**Computed data for crystals that contain scandium: isotopically pure lattice thermal conductivity at 300 K and formation energy**

Listed below are the isotopically pure lattice thermal conductivity at 300 K and formation energy of 6 crystals that contain scandium. All values were calculated with PET-OMat-S in UPET.

```
crystal    structure  lattice thermal conductivity at 300 K, single isotopes (W/(m K))  formation energy (eV/atom)
YScAlN3         P3m1                                                               6.5                      −1.517
ScAl2GaN4        R3m                                                               8.6                      −1.074
YSc2In2N5       C2/m                                                               6.3                      −1.012
ScAlN2         P-4m2                                                              87.6                      −1.453
ScAlN2          P3m1                                                              50.7                      −1.488
ScInN2         P-4m2                                                              56.3                      −0.807
```

No clear relation between formation energy and isotopically pure lattice thermal conductivity at 300 K appears in these data. In the table, the highest formation energy belongs to ScInN2 (−0.807 eV/atom) and the lowest formation energy to YScAlN3 (−1.517 eV/atom).